**Calculated lattice parameter c and band gap for crystals of space group P-4**

The lattice parameter c and band gap given here for 8 crystals of space group P-4 were obtained by calculation, using LDA as implemented in VASP 6.6.1.

| crystal | c (Å) | band gap (eV) |
|---|---|---|
| Zr3Si5C8 | 8.9455 | 0.28 |
| Ti3Si5C8 | 8.8600 | 0.95 |
| Zn4Si3GeN8 | 8.4078 | 3.15 |
| Zn4Si3GeSb8 | 11.8837 | 0.15 |
| Ta3Si5C8 | 8.8885 | 0.00 |
| Zn4Si3GeAs8 | 10.9280 | 0.71 |
| Ba2Ca2HfTi3O12 | 7.9440 | 1.99 |
| Ba2Ca2Hf3TiO12 | 8.1441 | 2.74 |

The band gap and the lattice parameter c tend to run in opposite directions here: a larger band gap usually comes with a smaller lattice parameter c. Zn4Si3GeN8 and Ba2Ca2HfTi3O12 go against this tendency. The band gap of Zn4Si3GeN8 (3.15 eV) is larger than that of Ba2Ca2HfTi3O12 (1.99 eV), yet its lattice parameter c (8.4078 Å) is larger than the lattice parameter c of Ba2Ca2HfTi3O12 (7.9440 Å). Another case is Zn4Si3GeAs8, whose band gap of 0.71 eV is larger than the 0.00 eV of Ta3Si5C8, while its lattice parameter c, 10.9280 Å, is larger than the 8.8885 Å of Ta3Si5C8. The largest lattice parameter c in the table belongs to Zn4Si3GeSb8, at 11.8837 Å. The smallest belongs to Ba2Ca2HfTi3O12, at 7.9440 Å. Among the crystals, 3 contain germanium. Their mean lattice parameter c is 10.4065 Å, compared with 8.5564 Å for the others. Some of these crystals exist only on paper, and calculations of this kind do not show which of them can be made.